# Table of density of states near the Fermi level, net spin moment per atom and degree of spin polarisation near the Fermi level, crystals of space group P-6m2 that contain lead

The table below lists the density of states near the Fermi level, net spin moment per atom and degree of spin polarisation near the Fermi level of 6 crystals of space group P-6m2 that contain lead, calculated with PBE in GPAW 26.7.0. The mean atomic mass listed in the table is not a calculated result. It follows directly from the chemical formula.

```
crystal    mean atomic mass (u)  DOS within 0.2 eV of the Fermi level (states/eV per atom)  net moment per atom (μB)  degree of spin polarisation (%)
Co4GePb                   85.93                                                        1.6                     0.537                             57.0
Ru6GePb                  110.78                                                        1.4                     0.382                              6.4
Mn2PbSb                  109.71                                                        0.5                     1.599                              8.7
BaV2PbSe6                 92.02                                                        0.8                     0.168                             72.3
Ru4SiPb                  106.59                                                        1.4                     0.243                             30.5
Cr3Fe3Pb2                 92.24                                                        0.6                     0.937                             18.7
```

The highest degree of spin polarisation near the Fermi level in the table belongs to BaV2PbSe6, at 72.3 %. The lowest belongs to Ru6GePb, at 6.4 %. The mean atomic mass and the degree of spin polarisation near the Fermi level tend to move in opposite directions: where the mean atomic mass is higher, the degree of spin polarisation near the Fermi level is mostly lower.

BaV2PbSe6 and Co4GePb run against this tendency. BaV2PbSe6 has the higher mean atomic mass of the two (92.02 u against 85.93 u), yet its degree of spin polarisation near the Fermi level is higher (72.3 % against 57.0 %). With values of 92.02 u and 92.24 u, BaV2PbSe6 and Cr3Fe3Pb2 hardly differ in mean atomic mass. Their degree of spin polarisation near the Fermi level, however, is 72.3 % and 18.7 % respectively.